## Calculated substitution energy, distance to the site's neighbours and change in volume per atom for sulfur-doped crystals

For 9 sulfur-doped crystals, the table reports the substitution energy, distance to the site's neighbours and change in volume per atom. These are calculated values: SevenNet 0.13.0 was used with SevenNet-l3i5+D3(BJ) throughout.

| crystal | crystal structure | defect | substitution energy (eV) | mean distance to neighbours (Å) | change in volume (%) |
|---|---|---|---|---|---|
| Al2GaF9 | Cmmm | S-doped, cell of 24 atoms | 7.299 | 2.23 | 4.580 |
| BaGa4Se7 | Pc | S-doped, cell of 24 atoms | -0.384 | 2.36 | -1.361 |
| Si3N4 | P31c | S-doped, cell of 28 atoms | 2.537 | 2.16 | 2.739 |
| Ga5InN6 | R3 | S-doped, cell of 24 atoms | 0.273 | 2.31 | 4.685 |
| GaIn3Se4 | P3m1 | S-doped, cell of 32 atoms | -0.269 | 2.53 | -0.782 |
| Ba2MgP2 | Ibam | S-doped, cell of 30 atoms | -1.727 | 2.62 | -0.202 |
| AlGaSbP | R3m | S-doped, cell of 28 atoms | -0.256 | 2.47 | 0.410 |
| Si2N2O | Cmc2_1 | S-doped, cell of 30 atoms | 3.530 | 2.15 | 2.308 |
| BaIF | P4/nmm | S-doped, cell of 24 atoms | 1.999 | 3.92 | -0.807 |

In most cases, a crystal whose substitution energy is higher has a distance to the site's neighbours that is smaller, although there are exceptions. Not every pair follows the trend. S-doped BaIF, whose substitution energy is higher than that of S-doped BaGa4Se7 (1.999 eV versus -0.384 eV), has a distance to the site's neighbours of 3.92 Å, which is larger than the 2.36 Å found for S-doped BaGa4Se7. All defects are treated as neutral. Their energies refer to atoms exchanged with the pure elements.